Calculated longitudinal speed of sound, bulk modulus and band gap of crystals with the spinel structure

We report here the longitudinal speed of sound, bulk modulus and band gap of 12 crystals with the spinel structure. Each value comes from a PBEsol calculation run in the unnamed plane-wave code. Band gaps calculated with PBEsol are usually smaller than measured ones.

| crystal | longitudinal speed of sound (km/s) | bulk modulus (GPa) | band gap (eV) |
|---|---|---|---|
| In2CdS4 | 4.602 | 72 | 1.18 |
| MgCr2Se4 | 4.608 | 73 | 0.75 |
| ZnIn2S4 | 4.982 | 77 | 1.27 |
| In2FeS4 | 5.102 | 80 | 0.00 |
| ZnIn2O4 | 5.858 | 150 | 1.27 |
| Mg2TiO4 | 8.628 | 160 | 4.55 |
| Sc2ZnO4 | 7.724 | 162 | 3.01 |
| MgRh2O4 | 6.315 | 184 | 1.06 |
| MgCr2O4 | 7.996 | 186 | 0.75 |
| Al2CuO4 | 7.627 | 199 | 0.00 |
| TiCo2O4 | 7.126 | 201 | 0.00 |
| Ni2CuO4 | 6.580 | 207 | 0.00 |

The highest bulk modulus in the table belongs to Ni2CuO4, at 207 GPa, and the lowest to In2CdS4, at 72 GPa. The bulk modulus and the longitudinal speed of sound tend to rise together: a higher bulk modulus usually comes with a higher longitudinal speed of sound. Against this trend, Ni2CuO4 has a higher bulk modulus than Mg2TiO4 (207 GPa versus 160 GPa), and still the longitudinal speed of sound of Ni2CuO4 is lower: 6.580 km/s against 8.628 km/s.